Values of transverse speed of sound and Drude plasma energy for a set of crystals of space group P3m1

Below are the transverse speed of sound and Drude plasma energy of 19 crystals of space group P3m1. None of these numbers comes from experiment. They were all calculated in VASP at the PBEsol level. A word of caution. These calculations do not show whether a crystal can be made. Some of the crystals here exist only on paper.

| crystal | transverse speed of sound (km/s) | Drude plasma energy (eV) |
|---|---|---|
| Zr2NbCN2 | 4.8 | 6.47 |
| MnFe2Co | 4.3 | 5.86 |
| Hf2TiC2N | 4.3 | 4.99 |
| ZrHf2C2N | 4.2 | 5.37 |
| TiNbN | 4.1 | 2.42 |
| TiTaMoP3 | 3.8 | 1.97 |
| NbAlC2 | 3.8 | 2.62 |
| WMoB | 3.6 | 5.47 |
| NbWC | 3.6 | 5.67 |
| TiWN | 3.6 | 5.44 |
| TiWC | 3.4 | 1.72 |
| TiNbB | 3.3 | 3.47 |
| NbGaN2 | 3.1 | 3.67 |
| CoNiPt | 2.9 | 6.65 |
| AlCuIr | 2.7 | 5.61 |
| CuAgRu | 2.4 | 6.28 |
| AlCuAg2 | 2.1 | 7.19 |
| In3NiAg | 2.0 | 5.34 |
| InAuPd2 | 1.4 | 5.47 |

For AlCuAg2 the Drude plasma energy is 7.19 eV. No crystal in the table goes above that. For TiWC it is 1.72 eV, and none goes below. Now compare transverse speed of sound and Drude plasma energy. In this table there is no clear relation between them. Compare two groups. Group one: the 6 crystals that contain titanium, with a mean Drude plasma energy of 3.33 eV. Group two: the rest, with 5.51 eV.